How crystals of space group P4/mmm compare in formation energy, density and mean nearest-neighbour distance

Using TPSS as implemented in VASP, we computed the formation energy, density and mean nearest-neighbour distance of 7 crystals of space group P4/mmm, and the table shows them side by side. Unlike the other columns, the mean atomic mass comes straight from the formula rather than from the calculations.

```
crystal,formation energy (eV/atom),mean atomic mass (u),density (g/cm³),mean nearest-neighbour distance (Å)
Sr2TiSnO6,-2.761,44,5.64,2.1474
TiTaC2,-0.911,63,9.80,2.2014
CoNiSi2,-0.437,43,6.76,2.3941
Ru3WSi2,-0.505,91,11.41,2.5271
NaLiCl2,-1.822,25,2.07,2.7151
TaW2Mo3,-0.098,139,14.39,2.7447
Cd2SeS,-0.513,84,6.34,2.8008
```

Where the density is higher, the formation energy is usually higher too. One pair that goes against it is Sr2TiSnO6 and NaLiCl2. Although Sr2TiSnO6 has the higher density, 5.64 g/cm³ compared with 2.07 g/cm³, its formation energy of -2.761 eV/atom is lower than the -1.822 eV/atom of NaLiCl2. Of all the crystals listed, TaW2Mo3 has the highest formation energy (-0.098 eV/atom) and Sr2TiSnO6 the lowest formation energy (-2.761 eV/atom).